Calculated values only: electronic permittivity, formation energy and density of 10 crystals that contain oxygen, obtained with the unnamed code at the r2SCAN level.

```
crystal,structure,electronic relative permittivity,formation energy (eV/atom),density (g/cm³)
Ac4Br3ClO4,I4mm,3.98,-3.403,7.488
CsNbO3,P4mm,3.91,-2.682,5.035
HfO2,fluorite,4.91,-3.721,10.801
Na4SeSO8,F222,2.29,-1.728,2.984
NaNbO3,C2/c,3.63,-2.678,3.937
La2YCu3O6,C2/m,4.61,-2.524,5.280
HfZnO3,R-3,4.33,-2.821,8.407
NaTi2BiO6,R3,5.92,-2.645,5.987
CaLa2SiO6,R-3,4.34,-3.412,5.929
Nb2O5,Pbam,4.08,-2.797,3.669
```

- In general, density and electronic permittivity go up together here, with a few departures.
- Compare Ac4Br3ClO4 with La2YCu3O6. The density of Ac4Br3ClO4 is 7.488 g/cm³, that of La2YCu3O6 5.280 g/cm³, and yet the electronic permittivity of Ac4Br3ClO4 (3.98) is lower than that of La2YCu3O6 (4.61).
- Compare CsNbO3 with Nb2O5 as well. The density of CsNbO3 is higher (5.035 g/cm³ vs 3.669 g/cm³), while the electronic permittivity of CsNbO3 is lower (3.91 vs 4.08).
- Compare NaTi2BiO6 and CaLa2SiO6. Their densities almost match (5.987 g/cm³, 5.929 g/cm³), while their electronic permittivities differ clearly (5.92, 4.34).